Using SIESTA 5.4.2 and PBE, we obtained the band gap, ionisation energy, surface energy and electron affinity of 10 films with (010) faces, listed in the table that follows.

```json
[
  {"crystal": "ScTaO4(010)", "crystal structure": "C2/c", "film": "10.8 Å", "band gap (eV)": 3.586, "ionisation energy (eV)": 6.2, "surface energy (J/m²)": 1.026, "electron affinity (eV)": 2.646},
  {"crystal": "ZrO2(010)", "crystal structure": "P2_1/c", "film": "7.9 Å", "band gap (eV)": 2.413, "ionisation energy (eV)": 3.5, "surface energy (J/m²)": 2.264, "electron affinity (eV)": 1.130},
  {"crystal": "Ga3AsP2(010)", "crystal structure": "Imm2", "film": "11.8 Å", "band gap (eV)": 1.047, "ionisation energy (eV)": 5.0, "surface energy (J/m²)": 0.776, "electron affinity (eV)": 3.928},
  {"crystal": "Sb2Te2Se(010)", "crystal structure": "Pm", "film": "10.5 Å", "band gap (eV)": 0.302, "ionisation energy (eV)": 4.8, "surface energy (J/m²)": 0.411, "electron affinity (eV)": 4.468},
  {"crystal": "YTaO4(010)", "crystal structure": "P2/c", "film": "11.1 Å", "band gap (eV)": 4.070, "ionisation energy (eV)": 7.4, "surface energy (J/m²)": 0.634, "electron affinity (eV)": 3.340},
  {"crystal": "BaSnO2(010)", "crystal structure": "P2_1/c", "film": "10.9 Å", "band gap (eV)": 2.219, "ionisation energy (eV)": 3.1, "surface energy (J/m²)": 0.271, "electron affinity (eV)": 0.902},
  {"crystal": "Ga3Sb2P(010)", "crystal structure": "Imm2", "film": "19.0 Å", "band gap (eV)": 0.295, "ionisation energy (eV)": 4.4, "surface energy (J/m²)": 0.473, "electron affinity (eV)": 4.098},
  {"crystal": "YScInN3(010)", "crystal structure": "Imm2", "film": "9.5 Å", "band gap (eV)": 1.246, "ionisation energy (eV)": 3.7, "surface energy (J/m²)": 0.951, "electron affinity (eV)": 2.422},
  {"crystal": "Mg2Cd3Te4Se(010)", "crystal structure": "Cm", "film": "6.9 Å", "band gap (eV)": 1.994, "ionisation energy (eV)": 5.5, "surface energy (J/m²)": 0.315, "electron affinity (eV)": 3.500},
  {"crystal": "Ge2TeS(010)", "crystal structure": "Cm", "film": "6.0 Å", "band gap (eV)": 0.854, "ionisation energy (eV)": 5.0, "surface energy (J/m²)": 0.334, "electron affinity (eV)": 4.128}
]
```

The electron affinity is largest for Sb2Te2Se(010) (4.468 eV) and smallest for BaSnO2(010) (0.902 eV). As a rule, though not a strict one, the electron affinity decreases as the band gap increases. One departure concerns YTaO4(010) and BaSnO2(010). With 4.070 eV, YTaO4(010) has a larger band gap than BaSnO2(010) with 2.219 eV, but its electron affinity is larger: 3.340 eV compared with 0.902 eV. Splitting the table, we find a mean electron affinity of 2.004 eV for the 4 crystals that contain oxygen and of 3.757 eV for all others.